This table gives the band gap and surface energy of 12 films with (11-20) faces. All values were calculated with PBEsol using PySCF 2.15.1.

| crystal | crystal structure | film | band gap (eV) | surface energy (J/m²) |
|---|---|---|---|---|
| TaAs(11-20) | WC type | 10.1 Å | 0.00 | 2.260 |
| AlAg(11-20) | R-3m | 8.7 Å | 0.00 | 1.036 |
| In2SbAs(11-20) | R3m | 4.5 Å | 1.25 | 0.375 |
| Ge2TeS(11-20) | R3m | 6.0 Å | 0.50 | 0.474 |
| AlB2Sb2As(11-20) | P3m1 | 5.7 Å | 0.00 | 0.997 |
| AlBAs2(11-20) | R3m | 5.5 Å | 0.36 | 0.631 |
| AgInTe2(11-20) | P3m1 | 9.1 Å | 0.87 | 0.171 |
| Pb2TeSe(11-20) | R-3m | 6.7 Å | 0.00 | 0.547 |
| Cd5Te4Se(11-20) | R3m | 4.5 Å | 2.11 | 0.222 |
| Cd2SeS(11-20) | P3m1 | 8.4 Å | 1.73 | 0.330 |
| YHSe(11-20) | P-6m2 | 3.8 Å | 0.78 | 1.036 |
| Al2SbP(11-20) | P3m1 | 8.2 Å | 1.20 | 0.534 |

Looking at the surface energies and band gaps together, a higher surface energy is mostly accompanied by a smaller band gap. This does not hold for YHSe(11-20) and Pb2TeSe(11-20). Although the surface energy of YHSe(11-20) is higher (1.036 J/m² compared with 0.547 J/m²), its band gap of 0.78 eV is larger than the 0.00 eV of Pb2TeSe(11-20). Likewise, In2SbAs(11-20) does not follow the trend when compared with AgInTe2(11-20). With a surface energy of 0.375 J/m², In2SbAs(11-20) exceeds the 0.171 J/m² of AgInTe2(11-20), while its band gap (1.25 eV) is larger than the 0.87 eV found for AgInTe2(11-20). The lowest surface energy in this set is that of AgInTe2(11-20) (0.171 J/m²), and the highest is that of TaAs(11-20) (2.260 J/m²).